**Minimum direct gap, ionisation energy and electron affinity for a set of single layers**

Below are calculated values of the minimum direct gap, ionisation energy and electron affinity for 9 single layers. The method is LDA, and the program is VASP. Before these calculations, the structures were relaxed with r2SCAN+D3(BJ).

| crystal | minimum direct gap (eV) | ionisation energy (eV) | electron affinity (eV) |
|---|---|---|---|
| PbI2 | 2.731 | 6.57 | 4.19 |
| GaSe | 2.030 | 6.01 | 4.10 |
| IrBr3 | 1.696 | 5.89 | 4.22 |
| GaIn2Se3 | 1.667 | 6.10 | 4.55 |
| SiP2 | 1.379 | 5.83 | 4.45 |
| GeBiTe3 | 1.249 | 5.48 | 4.51 |
| MoTe4Br | 1.089 | 5.38 | 4.32 |
| SnPbI6 | 0.931 | 6.39 | 5.57 |
| As2Se3 | 0.820 | 5.29 | 4.67 |

In most cases, a larger minimum direct gap goes with a smaller electron affinity. GaIn2Se3 does not fit the pattern when set beside MoTe4Br. Its minimum direct gap is larger (1.667 eV against 1.089 eV). Its electron affinity is larger (4.55 eV against 4.32 eV). The minimum direct gap is largest for PbI2, with 2.731 eV. It is smallest for As2Se3, with 0.820 eV.